**Crystals of space group Cmce: formation energy and volume per atom**

Calculated values of formation energy and volume per atom for 9 crystals of space group Cmce follow. Method: PBEsol. Program: VASP 6.6.1. Mean atomic mass is derived from composition and is not a calculated result.

| crystal | mean atomic mass (u) | formation energy (eV/atom) | volume per atom (Å³) |
|---|---|---|---|
| CoSi2 | 38.37 | -0.5594 | 12.188 |
| PtGe2 | 113.45 | -0.3394 | 17.285 |
| Ag2AuPb2 | 165.42 | 0.0613 | 22.209 |
| La2NiO4 | 57.22 | -2.7162 | 12.947 |
| RuGe2 | 82.11 | -0.1371 | 15.972 |
| PdGe2 | 83.89 | -0.2839 | 17.093 |
| LaSn2 | 125.44 | -0.5820 | 28.428 |
| CoGe2 | 68.06 | -0.2408 | 14.009 |
| LaSeO | 77.96 | -2.6611 | 20.256 |

- The volume per atom is largest for LaSn2 and smallest for CoSi2, at 28.428 Å³ and 12.188 Å³.
- Crystals with a higher mean atomic mass mostly have a larger volume per atom.
- Against this, PdGe2 has a higher mean atomic mass than LaSeO (83.89 u against 77.96 u) but a smaller volume per atom (17.093 Å³ against 20.256 Å³).